### Density of states near the Fermi level, density, maximum atomic spin moment and volume per atom of crystals of space group P4mm that contain arsenic

The table lists the density of states near the Fermi level, density, maximum atomic spin moment and volume per atom of 13 crystals of space group P4mm that contain arsenic, calculated with PBEsol in VASP 6.6.1.

| crystal | DOS within 0.2 eV of the Fermi level (states/eV per atom) | density (g/cm³) | max. spin moment of an atom (μB) | volume per atom (Å³) |
|---|---|---|---|---|
| CoNiAs2O6 | 0.431 | 5.7 | 0.57 | 10.53 |
| Fe2Cu2AsP | 0.725 | 8.1 | 1.00 | 11.74 |
| Cr2Cu2AsP | 0.485 | 7.3 | 2.47 | 12.74 |
| Mn3CuAs2 | 0.634 | 7.9 | 3.07 | 13.28 |
| Fe4SbAs | 0.949 | 8.5 | 2.48 | 13.60 |
| Mn2Zn2SbAs | 0.688 | 7.8 | 2.79 | 15.50 |
| Mn2Cu2PbAs | 0.477 | 9.0 | 3.69 | 15.94 |
| Mn2Cu2BiAs | 0.575 | 8.9 | 3.69 | 16.23 |
| Na2Mn2AsP | 0.566 | 4.3 | 1.57 | 16.80 |
| Mn2Ag2SbAs | 0.375 | 8.3 | 3.62 | 17.51 |
| Mn2Au2SbAs | 0.521 | 11.0 | 3.56 | 17.65 |
| Na2Mn2BiAs | 0.699 | 5.6 | 3.44 | 21.93 |
| Ce2AsICl2 | 2.796 | 6.2 | 0.96 | 24.82 |

Where the density is higher, the maximum atomic spin moment is usually larger as well. Fe2Cu2AsP has a higher density than Na2Mn2BiAs (8.1 g/cm³ against 5.6 g/cm³). Its maximum atomic spin moment, at 1.00 μB, is nevertheless smaller than the 3.44 μB of Na2Mn2BiAs.

Crystals that contain antimony, 4 in number, average 8.9 g/cm³ in density. The remaining ones average 7.0 g/cm³. The highest density is found for Mn2Au2SbAs and the lowest for Na2Mn2AsP, with 11.0 g/cm³ and 4.3 g/cm³.